I ran MACE-MPA-0 calculations in MACE for 10 crystals of space group Amm2. The table gives the resulting bulk modulus, density and Debye temperature for each of them.

```
crystal,bulk modulus (GPa),density (g/cm³),elastic Debye temperature (K)
CdAu2GeTe4,36.12,6.8,107.78
Mg2Zn2TeS3,50.69,3.5,267.95
La2Ag3Pt3,73.46,11.4,166.74
Zr4MnAl7,116.12,4.8,486.86
Zn7CdO8,119.85,5.6,364.64
Sr2ZrTiO6,122.87,5.0,427.99
Ba3LaTaAl3O12,147.14,6.6,500.37
NiIrGe,210.51,13.2,274.47
Zr3HfTi2N6,264.98,7.7,603.51
Zr3Ta5N8,311.48,12.0,528.26
```

As a rule, where the Debye temperature is higher, the bulk modulus is higher too. There are exceptions, such as Zr4MnAl7 and NiIrGe: Zr4MnAl7 has the higher Debye temperature (486.86 K against 274.47 K), yet its bulk modulus is lower (116.12 GPa against 210.51 GPa). The highest Debye temperature in the table belongs to Zr3HfTi2N6 (603.51 K), the lowest to CdAu2GeTe4 (107.78 K). Averaged over the 4 crystals that contain zirconium, the Debye temperature is 511.65 K, against 280.32 K for the rest.